The table lists the band gaps of 11 crystals that contain indium, calculated with HSE06 in the unnamed code. All structures had been relaxed with PBEsol prior to the calculations reported here. The mean atomic mass is determined by the formula and is independent of the calculations.

| crystal | structure | mean atomic mass (u) | band gap (eV) |
|---|---|---|---|
| InTe | I4/mcm | 121 | 0.00 |
| In5Bi2P3 | I-4m2 | 108 | 0.00 |
| InTlS2 | P6_3/mmc | 96 | 0.76 |
| AlIn4Sb2P3 | Cm | 82 | 0.57 |
| Ga4InAs5 | R3m | 77 | 0.86 |
| InNi3 | P6_3/mmc | 73 | 0.00 |
| Co3InN | Pm-3m | 61 | 0.00 |
| InCuO2 | P6_3/mmc | 53 | 1.70 |
| Sc3In2N5 | C2/m | 43 | 2.56 |
| Al2Ga5InN8 | P-42m | 39 | 3.06 |
| Al2InBN4 | P-42m | 29 | 3.24 |

On the whole, the mean atomic mass falls as the band gap rises, though the trend admits exceptions. InTlS2 has a larger band gap than Co3InN (0.76 eV against 0.00 eV), yet its mean atomic mass is higher, at 96 u against 61 u.